Below you'll find the refractive index and birefringence of 8 crystals of space group R-3. Everything was calculated in VASP 6.6.1 at the LDA level. All structures had already been relaxed with r2SCAN before these calculations. Just to be clear, the mean atomic mass comes from the formula, not from the calculations.

```json
[
  {"crystal": "RbPF6", "long-wavelength refractive index": 1.40, "mean atomic mass (u)": 28.8, "birefringence, extraordinary less ordinary index": 0.01},
  {"crystal": "CaPbO3", "long-wavelength refractive index": 2.18, "mean atomic mass (u)": 59.1, "birefringence, extraordinary less ordinary index": -0.17},
  {"crystal": "CaTiO3", "long-wavelength refractive index": 2.19, "mean atomic mass (u)": 27.2, "birefringence, extraordinary less ordinary index": -0.25},
  {"crystal": "ZnSnO3", "long-wavelength refractive index": 2.17, "mean atomic mass (u)": 46.4, "birefringence, extraordinary less ordinary index": -0.06},
  {"crystal": "ZnGeO3", "long-wavelength refractive index": 2.08, "mean atomic mass (u)": 37.2, "birefringence, extraordinary less ordinary index": -0.03},
  {"crystal": "MgSnO3", "long-wavelength refractive index": 1.95, "mean atomic mass (u)": 38.2, "birefringence, extraordinary less ordinary index": -0.09},
  {"crystal": "CdGeO3", "long-wavelength refractive index": 2.15, "mean atomic mass (u)": 46.6, "birefringence, extraordinary less ordinary index": 0.03},
  {"crystal": "RbAsF6", "long-wavelength refractive index": 1.43, "mean atomic mass (u)": 34.3, "birefringence, extraordinary less ordinary index": 0.01}
]
```

Of all the crystals listed, CdGeO3 comes out with the highest birefringence, 0.03, while CaTiO3 has the lowest, -0.25. Crystals with a higher birefringence mostly have a lower refractive index. One exception is CdGeO3 against MgSnO3: CdGeO3 has the higher birefringence (0.03 versus -0.09), but its refractive index is higher, 2.15 versus 1.95.